## Shear modulus and volume per atom of crystals that contain copper from calculation

The following table reports calculated shear modulus and volume per atom for 20 crystals that contain copper, obtained with PET-OMat-S in UPET. The mean atomic mass listed in the table is not a calculated quantity but follows directly from the chemical formula.

```
crystal	mean atomic mass (u)	shear modulus (GPa)	volume per atom (Å³)
Rb4CuAsBr3 (P-6m2)	80	3.48	43.8
CuI (zinc blende)	95	11.96	27.8
Cu2AuAsSe3S (Cm)	83	10.31	22.7
ZnInCdCuS4 (I-4)	61	25.15	22.3
CaCdCu4Sn2S8 (P-42m)	56	15.79	22.2
CoCuSb4 (Fdd2)	102	28.27	22.1
CuAuSb2 (P-3m1)	126	18.45	22.1
BaCuGe3 (I4mm)	84	28.27	21.8
In6Ni2CuAg3Au3 (R3)	119	17.45	19.8
CoCuAg4Sn2 (Pm)	99	19.12	17.6
Sc3CoCu2 (P-3m1)	53	40.68	16.5
Nb2CuRu (P4/mmm)	88	55.87	15.7
CoCuGe2 (Pmn2_1)	67	39.46	14.1
Ni4CuAgSnSb (I-4m2)	81	33.28	14.1
NiCu2Sn (Amm2)	76	47.55	13.8
Ti3Cu7Mo3 (R3m)	67	45.73	13.7
Al3Ni4Cu (P4/mmm)	47	43.58	11.8
Y2TiCuO6 (P2_1/m)	39	65.89	11.7
CoCu2 (I4/mmm)	62	54.73	11.5
KCuH3 (cubic perovskite)	21	40.70	10.3
```

For the majority of entries, a crystal whose volume per atom is larger than that of another has a lower shear modulus. For Nb2CuRu and KCuH3 the trend is reversed: Nb2CuRu has the larger volume per atom of the two (15.7 Å³ against 10.3 Å³), while its shear modulus is higher (55.87 GPa against 40.70 GPa). It should be kept in mind that such calculations do not establish whether every one of these crystals can be synthesised, and several exist only on paper.